# Computed band gap, density and volume per atom of crystals that contain sulfur

In VASP, we ran PW91 calculations on 9 crystals that contain sulfur. The table holds the resulting band gap, density and volume per atom. Unlike the other columns, the mean atomic mass comes straight from the formula and not from the calculations.

| crystal | band gap (eV) | density (g/cm³) | volume per atom (Å³) | mean atomic mass (u) |
|---|---|---|---|---|
| KYS2 (R-3m) | 2.3 | 3.05 | 26.12 | 48.0 |
| ZrSiS4 (Cmmm) | 0.0 | 3.38 | 20.26 | 41.3 |
| TiS2 (fluorite) | 0.0 | 3.46 | 17.93 | 37.3 |
| ZrS2 (fluorite) | 0.0 | 4.20 | 20.48 | 51.8 |
| ZrSiS (P4/nmm) | 0.0 | 4.88 | 17.18 | 50.5 |
| GaAgSeS (I2_12_12_1) | 0.6 | 5.04 | 23.79 | 72.2 |
| Cd3TeSeS (P3m1) | 0.0 | 5.21 | 30.59 | 96.0 |
| LaAgSO (P3m1) | 0.2 | 5.48 | 22.33 | 73.7 |
| PbSnS2 (P4/mmm) | 0.0 | 6.23 | 25.98 | 97.5 |

The density ranges from 3.05 g/cm³ for KYS2 to 6.23 g/cm³ for PbSnS2. If you compare the mean atomic mass and the density column, you will see that a higher mean atomic mass mostly goes with a higher density. KYS2 and TiS2 go against this tendency. The mean atomic mass is 48.0 u for KYS2 and 37.3 u for TiS2, so it is higher for KYS2, but the density of KYS2 is lower: 3.05 g/cm³ compared with 3.46 g/cm³. Density is the mean atomic mass divided by the volume per atom. The atoms of KYS2 are heavier, but its volume per atom is 26.12 Å³, compared with 17.93 Å³ for TiS2. This larger volume outweighs the heavier mass, so KYS2 is the less dense of the two. As a rule, PW91 gives slightly too large volumes and hence slightly too low densities.